Values of band gaps in a set of crystals that contain germanium

For 13 crystals that contain germanium, the band gaps were calculated with PBEsol using Quantum ESPRESSO, and the results are collected below. The structures had been relaxed with PBE before these calculations. The mean atomic mass is taken from the formulas. It is not an output of the calculations.

```
crystal	structure	band gap (eV)	mean atomic mass (u)
TiNiMo2Ge8	Pm	0.00	73
HfGeO3	Amm2	2.46	60
Ni4PtSi2Ge	Pmm2	0.00	70
Si3Ge4Sn	R3m	0.00	62
Si5GeN8	R-3m	2.27	23
Si2Ge2PbC	P3m1	0.00	70
LiTaGeO5	Pnma	3.88	43
SiGe	R3m	0.30	50
Hf2GeN4	I-42d	1.70	69
CuAgGeSe3	Cm	0.00	80
Ge2TeS	Cm	0.60	76
LiNbGeO5	Pnma	3.51	32
ZrGeO4	P-4m2	0.90	38
```

For Si2Ge2PbC and Hf2GeN4, the mean atomic mass is almost the same, 70 u and 69 u, whereas the band gap is clearly different, 0.00 eV and 1.70 eV. A higher mean atomic mass mostly goes with a smaller band gap, though not in every case. Ge2TeS runs against this trend: its mean atomic mass is higher than that of Si3Ge4Sn (76 u against 62 u), yet its band gap is larger (0.60 eV against 0.00 eV). The 4 crystals that contain oxygen have a mean band gap of 2.69 eV, the others one of 0.54 eV.